The following table gives the formation energy and volume per atom for 8 crystals of space group Pmn2_1. The values are results of PBE calculations run in VASP 6.6.1.

\begin{tabular}{lrr}
\hline
crystal & formation energy (eV/atom) & volume per atom (Å³) \\
\hline
VW2N3 & -0.5187 & 9.83 \\
TaVSe5 & -0.4099 & 34.90 \\
Zr2SiPb & -0.3937 & 21.55 \\
AlCoCuAs & -0.1812 & 13.98 \\
ZrTiPt2Si2 & -1.0800 & 15.80 \\
LiAgH2 & -0.1265 & 10.64 \\
TiSnO4 & -2.3176 & 11.64 \\
TaNbAsP & -0.7934 & 16.79 \\
\hline
\end{tabular}

Among the entries, LiAgH2 has the highest formation energy, at -0.1265 eV/atom, and TiSnO4 has the lowest formation energy, at -2.3176 eV/atom. Comparing the columns for volume per atom and formation energy reveals no consistent trend.